Memo on density of states near the Fermi level and degree of spin polarisation near the Fermi level of crystals of space group Cmmm

The table below lists the density of states near the Fermi level and degree of spin polarisation near the Fermi level of 9 crystals of space group Cmmm, which I calculated with PBE in GPAW. Unlike the calculated columns, the mean atomic mass needs nothing beyond the formula.

| crystal | mean atomic mass (u) | DOS within 0.2 eV of the Fermi level (states/eV per atom) | degree of spin polarisation (%) |
|---|---|---|---|
| CrMoO4 | 35 | 0.3 | 41.2 |
| MoSnO4 | 46 | 0.3 | 89.8 |
| TaMoO4 | 57 | 0.4 | 65.0 |
| TiCrS4 | 38 | 0.4 | 73.4 |
| PtRuO4 | 60 | 0.6 | 26.1 |
| Fe3Pd | 68 | 0.8 | 48.9 |
| VWSe4 | 92 | 0.9 | 13.0 |
| CoAg | 83 | 1.0 | 72.4 |
| NbMn | 74 | 1.1 | 38.5 |

In general, a higher mean atomic mass goes with a higher density of states near the Fermi level in this set, with some exceptions. An example against the trend: VWSe4 has a higher mean atomic mass than NbMn, 92 u compared with 74 u, and still a lower density of states near the Fermi level, 0.9 states/eV per atom compared with 1.1 states/eV per atom. I split the table into the 3 crystals that contain molybdenum and the remainder. The mean density of states near the Fermi level is 0.3 states/eV per atom in the first group and 0.8 states/eV per atom in the second.